The table below lists distance to the site's neighbours and change in volume per atom for 17 point defects in crystals that contain tin, all calculated at the GFN1-xTB level with tblite.

| crystal | crystal structure | defect | mean distance to neighbours (Å) | change in volume (%) |
|---|---|---|---|---|
| Si5Sn | Fmm2 | Ge-doped, cell of 36 atoms | 2.5029 | 0.2 |
| Si4Ge3Sn3 | R3m | 8.33% P | 2.5098 | -0.5 |
| Si2Ge5Sn3 | R3m | 20% As | 2.5236 | -0.1 |
| Si2Ge3Sn | I-4m2 | 10% Ga, +1% biaxial strain in the (001) plane | 2.5330 | 0.6 |
| Si3Ge4Sn | Pmm2 | 25% As | 2.5500 | -1.2 |
| Ge7Sn | Pmm2 | As-doped, cell of 32 atoms | 2.5532 | -0.9 |
| SiGe2Sn | P6_3mc | 25% Nb, +0.8% biaxial strain in the (0001) plane | 2.5615 | 0.3 |
| GeSn | P-3m1 | 6.25% P | 2.5697 | -0.2 |
| SiSn | Pmma | S-doped, cell of 32 atoms | 2.5826 | -3.2 |
| Si5Sn2 | R3m | Sb-doped, cell of 42 atoms | 2.6010 | -1.7 |
| Si3GeSn | Cm | Sb-doped, cell of 30 atoms | 2.6165 | -0.5 |
| Si5Ge3Sn2 | R3m | 25% Sb | 2.6200 | -0.5 |
| Si7Ge8Sn | Cm | Sb-doped, cell of 32 atoms | 2.6642 | 1.0 |
| Ge5Sn3 | P3m1 | In-doped, cell of 32 atoms | 2.6678 | -0.7 |
| Sn | P6_3/mmc | As-doped, cell of 36 atoms | 2.6845 | -1.1 |
| Si4Sn | C2/m | 16.7% Bi | 2.7012 | 0.6 |
| Si2GeSn2 | Imm2 | 25% In | 2.7542 | 3.6 |

Here, distance to the site's neighbours seems unrelated to change in volume per atom. At 3.6 %, the change in volume per atom of Si2GeSn2 with 25% In is the largest in the set, while S-doped SiSn comes lowest with -3.2 %.